Calculated net spin moment per atom and work function of films with (010) faces

Given: the net spin moment per atom and work function of 12 films with (010) faces, as calculated with PBE in VASP 6.6.1.

| crystal | crystal structure | film | net moment per atom (μB) | work function (eV) |
|---|---|---|---|---|
| Fe2NiPt(010) | C2/m | 4.0 Å | 1.8 | 4.6 |
| Co2Rh(010) | Immm | 5.4 Å | 1.6 | 4.7 |
| Co5NiRu(010) | Cm | 6.3 Å | 1.4 | 4.5 |
| KEuAl2Au2(010) | Cm | 9.7 Å | 1.2 | 3.2 |
| FeCoB(010) | Pbcm | 10.1 Å | 1.1 | 3.9 |
| CrSb2(010) | Pnnm | 13.8 Å | 1.0 | 4.7 |
| CoNiF4(010) | Cmmm | 10.0 Å | 0.8 | 6.1 |
| FeB(010) | Pnma | 7.4 Å | 0.6 | 4.8 |
| TiCrO4(010) | Cmmm | 9.7 Å | 0.3 | 5.9 |
| TiV3O8(010) | Immm | 9.7 Å | 0.2 | 5.6 |
| VBiN2F2(010) | Cmmm | 11.3 Å | 0.1 | 4.9 |
| Al6CoIr5(010) | Cmmm | 6.4 Å | 0.1 | 4.9 |

The work function ranges from 3.2 eV for KEuAl2Au2(010) to 6.1 eV for CoNiF4(010). As a tendency, the net spin moment per atom is smaller where the work function is larger. CoNiF4(010) breaks this tendency: its work function is larger than that of VBiN2F2(010) (6.1 eV against 4.9 eV), yet its net spin moment per atom is larger (0.8 μB against 0.1 μB). Another exception follows from Fe2NiPt(010) and KEuAl2Au2(010). Although Fe2NiPt(010) has a larger work function (4.6 eV, against 3.2 eV for KEuAl2Au2(010)), its net spin moment per atom is larger: 1.8 μB against 1.2 μB.